The following table gives calculated lattice thermal conductivity at 300 K and mean nearest-neighbour distance for 20 crystals that contain oxygen. The calculations used r2SCAN and were carried out with the unnamed plane-wave code. Mean atomic masses are derived from the formulas and do not depend on the calculations.

```json
[
  {"crystal": "ZrTiGe2O8 (Immm)", "lattice thermal conductivity at 300 K (W/(m K))": 10, "mean atomic mass (u)": 34.4, "mean nearest-neighbour distance (Å)": 1.9238},
  {"crystal": "CaWO4 (I4_1/a)", "lattice thermal conductivity at 300 K (W/(m K))": 3, "mean atomic mass (u)": 48.0, "mean nearest-neighbour distance (Å)": 1.8970},
  {"crystal": "NbInO4 (C2/m)", "lattice thermal conductivity at 300 K (W/(m K))": 7, "mean atomic mass (u)": 45.3, "mean nearest-neighbour distance (Å)": 1.9404},
  {"crystal": "HfSn3O8 (C2/m)", "lattice thermal conductivity at 300 K (W/(m K))": 27, "mean atomic mass (u)": 55.2, "mean nearest-neighbour distance (Å)": 2.0607},
  {"crystal": "HfGeO4 (I4_1/a)", "lattice thermal conductivity at 300 K (W/(m K))": 13, "mean atomic mass (u)": 52.5, "mean nearest-neighbour distance (Å)": 1.8306},
  {"crystal": "MgO (R-3m)", "lattice thermal conductivity at 300 K (W/(m K))": 20, "mean atomic mass (u)": 20.2, "mean nearest-neighbour distance (Å)": 2.1024},
  {"crystal": "ZrTiO4 (Pmc2_1)", "lattice thermal conductivity at 300 K (W/(m K))": 3, "mean atomic mass (u)": 33.8, "mean nearest-neighbour distance (Å)": 1.8968},
  {"crystal": "GaInCdO4 (Imma)", "lattice thermal conductivity at 300 K (W/(m K))": 12, "mean atomic mass (u)": 51.6, "mean nearest-neighbour distance (Å)": 2.0550},
  {"crystal": "Zr2TiGeO8 (I-4)", "lattice thermal conductivity at 300 K (W/(m K))": 6, "mean atomic mass (u)": 35.9, "mean nearest-neighbour distance (Å)": 1.8655},
  {"crystal": "YVO4 (I4_1/amd)", "lattice thermal conductivity at 300 K (W/(m K))": 9, "mean atomic mass (u)": 34.0, "mean nearest-neighbour distance (Å)": 1.8058},
  {"crystal": "Si3GeO8 (Cmmm)", "lattice thermal conductivity at 300 K (W/(m K))": 48, "mean atomic mass (u)": 23.7, "mean nearest-neighbour distance (Å)": 1.7753},
  {"crystal": "MgIn2O4 (spinel)", "lattice thermal conductivity at 300 K (W/(m K))": 25, "mean atomic mass (u)": 45.4, "mean nearest-neighbour distance (Å)": 2.0744},
  {"crystal": "ZrTiSi2O8 (Immm)", "lattice thermal conductivity at 300 K (W/(m K))": 8, "mean atomic mass (u)": 26.9, "mean nearest-neighbour distance (Å)": 1.8348},
  {"crystal": "ZnCdO2 (Pmn2_1)", "lattice thermal conductivity at 300 K (W/(m K))": 10, "mean atomic mass (u)": 52.4, "mean nearest-neighbour distance (Å)": 2.0189},
  {"crystal": "In2CdO4 (spinel)", "lattice thermal conductivity at 300 K (W/(m K))": 17, "mean atomic mass (u)": 58.0, "mean nearest-neighbour distance (Å)": 2.1883},
  {"crystal": "NbAlO4 (C2/m)", "lattice thermal conductivity at 300 K (W/(m K))": 17, "mean atomic mass (u)": 30.6, "mean nearest-neighbour distance (Å)": 1.8586},
  {"crystal": "HfSiO4 (I4_1/amd)", "lattice thermal conductivity at 300 K (W/(m K))": 20, "mean atomic mass (u)": 45.1, "mean nearest-neighbour distance (Å)": 1.7052},
  {"crystal": "HfSn3O8 (C222)", "lattice thermal conductivity at 300 K (W/(m K))": 18, "mean atomic mass (u)": 55.2, "mean nearest-neighbour distance (Å)": 2.0525},
  {"crystal": "NbGaO4 (C2/m)", "lattice thermal conductivity at 300 K (W/(m K))": 9, "mean atomic mass (u)": 37.8, "mean nearest-neighbour distance (Å)": 1.8830},
  {"crystal": "LuTaO4 (C2/c)", "lattice thermal conductivity at 300 K (W/(m K))": 6, "mean atomic mass (u)": 70.0, "mean nearest-neighbour distance (Å)": 1.9529}
]
```

The values of the lattice thermal conductivity at 300 K and of the mean nearest-neighbour distance appear unrelated across these crystals.